The table that follows reports the electron affinity, ionisation energy and minimum direct gap of 8 films with (11-20) faces, each calculated with HSE06 in VASP. The calculations start from structures that had already been relaxed with PBE.

| crystal | crystal structure | film | electron affinity (eV) | ionisation energy (eV) | minimum direct gap (eV) |
|---|---|---|---|---|---|
| CaGa2As2(11-20) | R-3m | 8.1 Å | 3.2 | 3.933 | 0.740 |
| In2BiSb(11-20) | R3m | 4.8 Å | 3.5 | 4.938 | 1.729 |
| SnPbSeS(11-20) | R3m | 4.3 Å | 3.2 | 5.129 | 2.118 |
| InSb(11-20) | wurtzite | 7.0 Å | 4.0 | 5.279 | 1.639 |
| Al2GaSb3(11-20) | P3m1 | 4.4 Å | 3.5 | 5.475 | 2.015 |
| AlIn2As3(11-20) | P3m1 | 4.3 Å | 3.4 | 5.714 | 2.441 |
| AlP(11-20) | wurtzite | 15.5 Å | 3.5 | 6.180 | 2.643 |
| Cd2SeS(11-20) | R3m | 8.6 Å | 4.0 | 6.460 | 2.421 |

There is a broad tendency for the ionisation energy to be higher in crystals whose minimum direct gap is larger. Compare In2BiSb(11-20) with InSb(11-20). The minimum direct gap is larger for In2BiSb(11-20) (1.729 eV against 1.639 eV), but the ionisation energy of In2BiSb(11-20) is lower (4.938 eV against 5.279 eV). The 3 crystals that contain aluminium have a mean minimum direct gap of 2.366 eV, while the others average 1.729 eV. The values of the minimum direct gap span from 0.740 eV, found for CaGa2As2(11-20), to 2.643 eV, found for AlP(11-20).